Summary of ionisation energy and minimum direct gap for single layers that contain oxygen

Calculated values of ionisation energy and minimum direct gap are given below for 6 single layers that contain oxygen. All calculations used r2SCAN+D4 and were run in VASP. Relaxed structures from PBE+D3(BJ) served as the starting point for these calculations.

```
crystal     ionisation energy (eV)  minimum direct gap (eV)
LiIO4                          8.9                     3.47
AlOF                           8.4                     6.68
BiClO                          7.8                     3.92
SI2O6                          7.7                     2.59
Bi4BrCl3O4                     7.7                     3.11
MgH2O2                         4.8                     4.05
```

For minimum direct gap, the extremes are AlOF at 6.68 eV and SI2O6 at 2.59 eV, the former being the largest and the latter the smallest in the table. In this table there is no clear relationship between ionisation energy and minimum direct gap.